This table covers 10 crystals that contain tantalum. For each it gives density, formation energy and volume per atom, as calculated with LDA using VASP. Such calculations leave open whether the crystals can be made. Some of them have not gone beyond paper.

```json
[
  {"crystal": "TaNbH2O6", "structure": "R-3", "density (g/cm³)": 7.1, "formation energy (eV/atom)": -2.38, "volume per atom (Å³)": 8.725},
  {"crystal": "TaVN2", "structure": "P-6", "density (g/cm³)": 10.6, "formation energy (eV/atom)": -1.49, "volume per atom (Å³)": 10.154},
  {"crystal": "Ta2NbW5C2N6", "structure": "I4mm", "density (g/cm³)": 15.1, "formation energy (eV/atom)": -0.60, "volume per atom (Å³)": 10.174},
  {"crystal": "TaNbCu2O6", "structure": "R32", "density (g/cm³)": 7.7, "formation energy (eV/atom)": -2.31, "volume per atom (Å³)": 10.689},
  {"crystal": "Ti3TaCo12", "structure": "R-3m", "density (g/cm³)": 9.9, "formation energy (eV/atom)": -0.36, "volume per atom (Å³)": 10.800},
  {"crystal": "Zr5TaSi2C4", "structure": "P-3m1", "density (g/cm³)": 7.2, "formation energy (eV/atom)": -0.87, "volume per atom (Å³)": 14.217},
  {"crystal": "TaNiSi2Ge2", "structure": "F222", "density (g/cm³)": 8.6, "formation energy (eV/atom)": -0.04, "volume per atom (Å³)": 14.264},
  {"crystal": "TaCrWAsP2", "structure": "Cm", "density (g/cm³)": 10.7, "formation energy (eV/atom)": -0.49, "volume per atom (Å³)": 14.293},
  {"crystal": "HfTa3Si4", "structure": "Pm", "density (g/cm³)": 11.4, "formation energy (eV/atom)": -0.56, "volume per atom (Å³)": 15.183},
  {"crystal": "TaAlAgIr", "structure": "F-43m", "density (g/cm³)": 13.7, "formation energy (eV/atom)": -0.29, "volume per atom (Å³)": 15.393}
]
```

Of these crystals, TaAlAgIr has the largest volume per atom, at 15.393 Å³. TaNbH2O6 has the smallest volume per atom, at 8.725 Å³. Most pairs of crystals follow one pattern. The one with the higher formation energy also has the larger volume per atom. An exception is Ti3TaCo12. It has a higher formation energy than HfTa3Si4 (−0.36 eV/atom and −0.56 eV/atom), yet a smaller volume per atom (10.800 Å³ and 15.183 Å³). The mean volume per atom is 9.863 Å³ for the 3 crystals that contain niobium and 13.472 Å³ for the rest.